Listed below are the Drude plasma energy, minimum optical phonon frequency and mean nearest-neighbour distance of 7 crystals of space group P3m1 that contain ruthenium, as obtained from calculations at the PBEsol level with VASP 6.6.1. Unlike the other columns, the mean atomic mass is not a result of the calculations but is obtained from the formula of each crystal.

```
crystal    Drude plasma energy (eV)  mean atomic mass (u)  min. optical phonon at Γ (cm⁻¹)  mean nearest-neighbour distance (Å)
AgPt2Ru                       5.348                 149.8                            43.53                                2.694
NiIr2Ru                       6.661                 136.1                            96.23                                2.565
AgRh2Ru                       5.834                 103.7                            67.49                                2.635
NiRh2Ru                       6.378                  91.4                           102.84                                2.548
RuWN2                         4.761                  78.2                            85.39                                2.005
Al3NiCuRu                     5.341                  50.7                           129.39                                2.509
Al3CoNiRu                     4.352                  49.9                           189.55                                2.474
```

The data suggest a general tendency: where the mean atomic mass is higher, the Drude plasma energy is usually higher too. One departure from the trend concerns AgPt2Ru and NiRh2Ru. With 149.8 u against 91.4 u, AgPt2Ru has the higher mean atomic mass, but its Drude plasma energy (5.348 eV) is lower than that of NiRh2Ru (6.378 eV). With a Drude plasma energy of 6.661 eV, NiIr2Ru stands at the top of the set. Al3CoNiRu stands at the bottom, with 4.352 eV.